For 14 crystals of space group Cm that contain oxygen, the table gives the mean nearest-neighbour distance, formation energy and maximum zone-centre phonon frequency without LO shift. The values come from calculations with MACE-MPA-0, carried out in MACE 0.3.16. A calculation of this kind does not prove that a crystal can be made. Some of the crystals here exist only on paper.

| crystal | mean nearest-neighbour distance (Å) | formation energy (eV/atom) | max. phonon at Γ, no LO shift (cm⁻¹) |
|---|---|---|---|
| Zn2CdTe2O | 2.2814 | -0.65 | 438.09 |
| CaZn5O6 | 2.0180 | -1.77 | 520.16 |
| La4LuYO9 | 2.3006 | -3.60 | 537.33 |
| Na5In3O4 | 2.1419 | -1.03 | 578.44 |
| LuGa2InO6 | 1.9594 | -2.31 | 661.60 |
| Mg3BeO4 | 1.8260 | -2.69 | 677.51 |
| GdGa3O6 | 1.9198 | -2.34 | 677.91 |
| BeCd3O4 | 1.9298 | -1.41 | 690.09 |
| Y2TaSbO8 | 2.0238 | -2.91 | 838.98 |
| LaScTa2O8 | 2.0008 | -3.33 | 876.18 |
| Na2TaNbO6 | 2.0447 | -2.68 | 882.90 |
| Sc2HfGeO7 | 1.8916 | -3.16 | 888.09 |
| Y2TiSiO7 | 1.8187 | -3.43 | 888.14 |
| ZnSiO3 | 1.7546 | -2.12 | 989.66 |

Of all crystals in the table, La4LuYO9 has the largest mean nearest-neighbour distance, at 2.3006 Å. The smallest mean nearest-neighbour distance belongs to ZnSiO3, at 1.7546 Å. As a rule, a larger mean nearest-neighbour distance goes with a lower maximum zone-centre phonon frequency without LO shift, though the rule need not hold for every pair. One exception is Na2TaNbO6. Its mean nearest-neighbour distance of 2.0447 Å exceeds the 1.8260 Å of Mg3BeO4, but its maximum zone-centre phonon frequency without LO shift (882.90 cm⁻¹) is higher than that of Mg3BeO4 (677.51 cm⁻¹).